This table covers 8 sheets that contain molybdenum. The columns give mean nearest-neighbour distance, minimum direct gap and electron affinity, calculated with LDA using Quantum ESPRESSO.

<table>
<tr><th>crystal</th><th>form</th><th>mean nearest-neighbour distance (Å)</th><th>minimum direct gap (eV)</th><th>electron affinity (eV)</th></tr>
<tr><td>WMoS4</td><td>single layer</td><td>2.3816</td><td>1.85</td><td>4.200</td></tr>
<tr><td>MoS2</td><td>3 layers</td><td>2.3791</td><td>1.80</td><td>4.558</td></tr>
<tr><td>MoSeS</td><td>single layer</td><td>2.4209</td><td>1.76</td><td>4.060</td></tr>
<tr><td>MoSe2</td><td>turned 180°, Se over Se</td><td>2.5007</td><td>1.64</td><td>4.122</td></tr>
<tr><td>WMoSe4</td><td>single layer</td><td>2.5034</td><td>1.59</td><td>3.895</td></tr>
<tr><td>MoTeS</td><td>2 layers</td><td>2.4978</td><td>1.36</td><td>5.251</td></tr>
<tr><td>WMoTe4</td><td>single layer</td><td>2.6999</td><td>1.18</td><td>3.821</td></tr>
<tr><td>MoTe2</td><td>turned 180°, Te over Mo</td><td>2.6995</td><td>1.15</td><td>4.120</td></tr>
</table>

On the whole, the mean nearest-neighbour distance drops as the minimum direct gap rises. The tendency does not hold for WMoS4 and MoS2. WMoS4 has a larger minimum direct gap (1.85 eV vs. 1.80 eV). Its mean nearest-neighbour distance is nonetheless larger (2.3816 Å vs. 2.3791 Å). Of all entries, WMoS4 has the largest minimum direct gap (1.85 eV). MoTe2 has the smallest (1.15 eV). For the 3 crystals that contain tellurium, the mean minimum direct gap is 1.23 eV. For the rest it is 1.73 eV.